# Calculated minimum direct gaps for crystals of space group R-3m

We calculated minimum direct gaps for 10 crystals of space group R-3m with HSE06 in the unnamed plane-wave code, and the results are collected in the table below. We did not relax the structures in this step. That had already been done with rVV10. Mean atomic mass is listed for reference only. It comes from the formula, not from the calculations.

```
crystal	mean atomic mass (u)	minimum direct gap (eV)
GeBi2Te4	143.0	0.9
PbBr2	122.3	3.4
CdI2	122.1	3.3
GeSnSb4Te8	121.4	0.5
Sb2Te2Se	115.5	0.2
Sc2PbTe4	115.4	1.7
Sc2SnTe4	102.7	1.3
PbAs2Te2O2	92.0	1.0
Sc2Te2Se	84.8	1.8
Sc2TeSe2	75.1	2.3
```

The largest minimum direct gap in the table belongs to PbBr2, at 3.4 eV, and the smallest to Sb2Te2Se, at 0.2 eV. Knowing the minimum direct gap of a crystal here tells you little about its mean atomic mass.